The table lists distance to the site's neighbours and change in volume per atom for 12 point defects in crystals that contain chromium, all computed with PET-OMat-S in UPET.

<table>
<tr><th>crystal</th><th>crystal structure</th><th>defect</th><th>mean distance to neighbours (Å)</th><th>change in volume (%)</th></tr>
<tr><td>Cr3NiSb4</td><td>P-3m1</td><td>25% As</td><td>2.64</td><td>-4.668</td></tr>
<tr><td>ThCr2Si2</td><td>I4/mmm</td><td>Ta-doped, cell of 25 atoms</td><td>3.15</td><td>-3.701</td></tr>
<tr><td>Cr3Rh</td><td>Pm-3n</td><td>Ni-doped, cell of 32 atoms</td><td>2.53</td><td>-1.068</td></tr>
<tr><td>Cr2CdSe4</td><td>spinel</td><td>In-doped, cell of 28 atoms</td><td>2.65</td><td>0.537</td></tr>
<tr><td>TaV4Cr</td><td>F-43m</td><td>Zr-doped, cell of 24 atoms</td><td>2.97</td><td>1.194</td></tr>
<tr><td>ZrTi2Cr2N5</td><td>R3m</td><td>20% C</td><td>2.20</td><td>1.534</td></tr>
<tr><td>NbCr2</td><td>cubic Laves</td><td>Mo-doped, cell of 24 atoms</td><td>2.53</td><td>1.550</td></tr>
<tr><td>Cr2CuS4</td><td>spinel</td><td>Zn-doped, cell of 28 atoms</td><td>2.33</td><td>1.730</td></tr>
<tr><td>Cr2S3</td><td>R-3</td><td>Br-doped, cell of 30 atoms</td><td>2.66</td><td>2.984</td></tr>
<tr><td>Cr2AlC</td><td>P6_3/mmc</td><td>Pb-doped, cell of 32 atoms</td><td>2.83</td><td>3.019</td></tr>
<tr><td>CrB4</td><td>Pnnm</td><td>6.25% S</td><td>2.03</td><td>4.909</td></tr>
<tr><td>Cr2CuSe4</td><td>spinel</td><td>Bi-doped, cell of 28 atoms</td><td>2.73</td><td>6.663</td></tr>
</table>

Sorting by the change in volume per atom does not sort the distance to the site's neighbours in any clear way.